Calculated mean nearest-neighbour distance and band gap of sheets that contain tellurium

The table lists the mean nearest-neighbour distance and band gap of 9 sheets that contain tellurium, which we calculate with PW91 in Quantum ESPRESSO.

| crystal | mean nearest-neighbour distance (Å) | band gap (eV) |
|---|---|---|
| Ga2PbTe4 | 2.91 | 0.000 |
| ReMoTe4 | 2.72 | 0.000 |
| SnTe2 | 2.98 | 0.000 |
| InBiTe2S | 2.90 | 0.557 |
| PbSb2Te4 | 3.11 | 0.766 |
| Sc2PbTe4 | 2.98 | 0.889 |
| PbBi2Te4 | 3.16 | 1.000 |
| BiSbTe2S | 2.95 | 1.129 |
| InTe | 2.85 | 1.301 |

In this table the band gap and the mean nearest-neighbour distance show no clear relation.